Crystals of space group Cmmm, with calculated Young's modulus, maximum zone-centre phonon frequency without LO shift and bulk modulus

Using UPET and PET-OMAD-S, the Young's modulus, maximum zone-centre phonon frequency without LO shift and bulk modulus were calculated for 12 crystals of space group Cmmm. The results are tabulated below. The mean atomic mass is not a calculated result but follows directly from the chemical formula.

| crystal | Young's modulus (GPa) | max. phonon at Γ, no LO shift (cm⁻¹) | bulk modulus (GPa) | mean atomic mass (u) |
|---|---|---|---|---|
| Hf2AlGa | 164 | 315 | 118.93 | 113 |
| VMo | 169 | 274 | 216.68 | 73 |
| Sc7InN8 | 345 | 630 | 196.89 | 34 |
| Sc7AlN8 | 380 | 675 | 199.95 | 28 |
| Ti3NbN4 | 375 | 619 | 266.64 | 37 |
| TaV3C4 | 432 | 770 | 285.83 | 48 |
| TaMo | 168 | 220 | 218.50 | 138 |
| TaW3 | 261 | 204 | 262.26 | 183 |
| TiNb7N8 | 352 | 639 | 306.71 | 51 |
| NbMo | 161 | 235 | 202.34 | 94 |
| Si3SnO8 | 398 | 888 | 257.01 | 28 |
| Li4BrCl3 | 53 | 410 | 33.88 | 27 |

Of all entries, TaV3C4 shows the highest Young's modulus (432 GPa). At the other end stands Li4BrCl3, with 53 GPa. A higher maximum zone-centre phonon frequency without LO shift usually goes with a higher Young's modulus in this table. Li4BrCl3 and TaW3 run counter to this tendency. Li4BrCl3 has the higher maximum zone-centre phonon frequency without LO shift of the two, 410 cm⁻¹ against 204 cm⁻¹, but a lower Young's modulus, 53 GPa against 261 GPa.